## Computed values of density, formation energy and maximum atomic spin moment for crystals that contain vanadium

I used Quantum ESPRESSO 7.5 with PBE to calculate the density, formation energy and maximum atomic spin moment for 10 crystals that contain vanadium. The table gives the values I obtained. The mean atomic mass follows from the formula of each crystal and was not obtained from the calculations.

```
crystal            mean atomic mass (u)  density (g/cm³)  formation energy (eV/atom)  max. spin moment of an atom (μB)
VSiC2 (P-4m2)                      25.8              3.8                        0.14                               0.5
BaV2PbSe6 (P-6m2)                  92.0              6.2                       -0.81                               1.0
V4GeS8 (F-43m)                     41.0              3.9                       -0.86                               0.9
TiV4CN4 (P3m1)                     32.0              5.9                       -0.99                               0.4
VMnO4 (P2_1/c)                     28.3              4.7                       -2.03                               2.7
TaV4RuO12 (Cmmm)                   37.7              6.0                       -2.25                               0.8
TaV4FeO12 (Cmmm)                   35.1              5.6                       -2.27                               3.2
TiV2WO8 (Pm)                       38.5              6.0                       -2.42                               1.2
TaNb2VO8 (P2/m)                    45.5              6.4                       -2.55                               1.6
TiVO4 (Pmn2_1)                     27.1              3.9                       -2.67                               0.7
```

As far as I can see, the density tends to be higher where the mean atomic mass is higher, with some exceptions. I noticed at least one case that does not fit. With 41.0 u, the mean atomic mass of V4GeS8 is higher than the 32.0 u of TiV4CN4, but the density of V4GeS8 is lower, at 3.9 g/cm³ against 5.9 g/cm³.

I found that V4GeS8 is the less dense crystal even though its atoms are heavier than those of TiV4CN4. This is because each atom in V4GeS8 takes up 17.586 Å³, while in TiV4CN4 it takes up 8.990 Å³. As density is mean atomic mass over volume per atom, the extra room is the reason. The 3 crystals that contain tantalum have a mean density of 6.0 g/cm³, while the others have a mean of 4.9 g/cm³.